## The density of states near the Fermi level and mean nearest-neighbour distance of films with (110) faces that contain phosphorus

The table covers 10 films with (110) faces that contain phosphorus. Its columns give the density of states near the Fermi level and mean nearest-neighbour distance. Every value comes from a calculation with PBEsol in VASP.

| crystal | crystal structure | film | DOS within 0.2 eV of the Fermi level (states/eV per atom) | mean nearest-neighbour distance (Å) |
|---|---|---|---|---|
| Sr3CaZn2P3Br3(110) | – | 9 Å, Zn at the surface | 0.531 | 2.93 |
| InP(110) | rock salt | 7.7 Å | 0.337 | 2.62 |
| LaIrP(110) | I4_1md | 7.3 Å | 0.491 | 2.52 |
| GaInP2(110) | – | 8 Å, Ga at the surface | 0.379 | 2.50 |
| AlInP2(110) | – | 8 Å, Al at the surface | 0.293 | 2.48 |
| Al5Sb2P3(110) | – | 10 Å, Sb at the surface | 0.101 | 2.39 |
| Al3SbP2(110) | – | 12 Å, Sb at the surface | 0.094 | 2.39 |
| B7As5P2(110) | – | 12 Å, P at the surface | 0.063 | 2.02 |
| B3SbP2(110) | – | 10 Å, Sb at the surface | 0.190 | 1.96 |
| AlB3P4C8(110) | – | 11 Å, Al at the surface | 0.131 | 1.67 |

In density of states near the Fermi level, Sr3CaZn2P3Br3(110) leads the table with 0.531 states/eV per atom. B7As5P2(110) comes last with 0.063 states/eV per atom. Crystals with a larger mean nearest-neighbour distance mostly have a higher density of states near the Fermi level as well. Check Al3SbP2(110) and B3SbP2(110) for yourself. Al3SbP2(110) has the larger mean nearest-neighbour distance (2.39 Å, against 1.96 Å for B3SbP2(110)), yet its density of states near the Fermi level (0.094 states/eV per atom) is lower than that of B3SbP2(110) (0.190 states/eV per atom). LaIrP(110) and AlInP2(110) have nearly the same mean nearest-neighbour distance, 2.52 Å and 2.48 Å. Their density of states near the Fermi level differs clearly, 0.491 states/eV per atom against 0.293 states/eV per atom. The mean density of states near the Fermi level is 0.128 states/eV per atom for the 3 crystals that contain boron. It is 0.318 states/eV per atom for the remaining ones.